# Density of states near the Fermi level, formation energy and mean nearest-neighbour distance of crystals that contain tellurium

For 7 crystals that contain tellurium we calculated the density of states near the Fermi level, formation energy and mean nearest-neighbour distance with rev-vdW-DF2, using CP2K 2026.2, and the results are collected in the following table.

| crystal | DOS within 0.2 eV of the Fermi level (states/eV per atom) | formation energy (eV/atom) | mean nearest-neighbour distance (Å) |
|---|---|---|---|
| SbAsTe2Se (Imm2) | 0.6 | -0.021 | 2.97 |
| InGe2BiTe5 (R3m) | 0.2 | -0.235 | 2.97 |
| NbSnTe4 (C2/m) | 0.4 | -0.230 | 2.86 |
| Sc2GeTe3Se (R3m) | 1.0 | -0.448 | 2.77 |
| MgSnTeSe (P-6m2) | 0.6 | -0.407 | 2.76 |
| AlGaTeSe2 (R3m) | 0.3 | -0.500 | 2.65 |
| TiMoTe2Se2 (P3m1) | 0.4 | -0.599 | 2.64 |

On the whole, the mean nearest-neighbour distance goes up with the formation energy: where the formation energy is higher, the mean nearest-neighbour distance tends to be larger too. The tendency does not hold everywhere. Compare NbSnTe4 and InGe2BiTe5: the formation energy is -0.230 eV/atom for NbSnTe4 and -0.235 eV/atom for InGe2BiTe5, while the mean nearest-neighbour distance is 2.86 Å for NbSnTe4 and 2.97 Å for InGe2BiTe5, so the mean nearest-neighbour distance of NbSnTe4 is smaller. Of the crystals in the table, SbAsTe2Se has the highest formation energy, at -0.021 eV/atom, and TiMoTe2Se2 has the lowest formation energy, at -0.599 eV/atom.